### Calculated density, formation energy and volume per atom for crystals that contain silicon

For 9 crystals that contain silicon, the table gives the density, formation energy and volume per atom as calculated with SevenNet-l3i5 using SevenNet. The mean atomic mass is derived from the formula alone.

| crystal | structure | density (g/cm³) | formation energy (eV/atom) | volume per atom (Å³) | mean atomic mass (u) |
|---|---|---|---|---|---|
| TiSiO4 | P6_3mc | 1.845 | -2.9056 | 21.0 | 23 |
| Si2Ge2SnC | Imm2 | 4.701 | 0.1953 | 19.6 | 55 |
| CsAlSiO4 | Pnc2 | 3.490 | -2.7124 | 17.1 | 36 |
| TaMoSi2Ge2 | C2/m | 8.862 | -0.2799 | 14.9 | 80 |
| SiGeN2O | Cm | 3.690 | -1.1088 | 13.0 | 29 |
| CoIrSi2 | Pmc2_1 | 9.817 | -0.6117 | 13.0 | 77 |
| Ti3Ta3Si2C4 | P3m1 | 8.703 | -0.7626 | 12.6 | 66 |
| Zr3SiO8 | P2/m | 4.967 | -3.0129 | 12.0 | 36 |
| Cu4SiSnO8 | F-43m | 5.850 | -1.0593 | 10.7 | 38 |

Crystals with a higher mean atomic mass tend to have a higher formation energy, though not in every case. Compared with Si2Ge2SnC, CoIrSi2 has the higher mean atomic mass (77 u against 55 u) and still the lower formation energy (-0.6117 eV/atom against 0.1953 eV/atom).

Some of these crystals exist only on paper, and calculations of this kind do not show which of them can be made.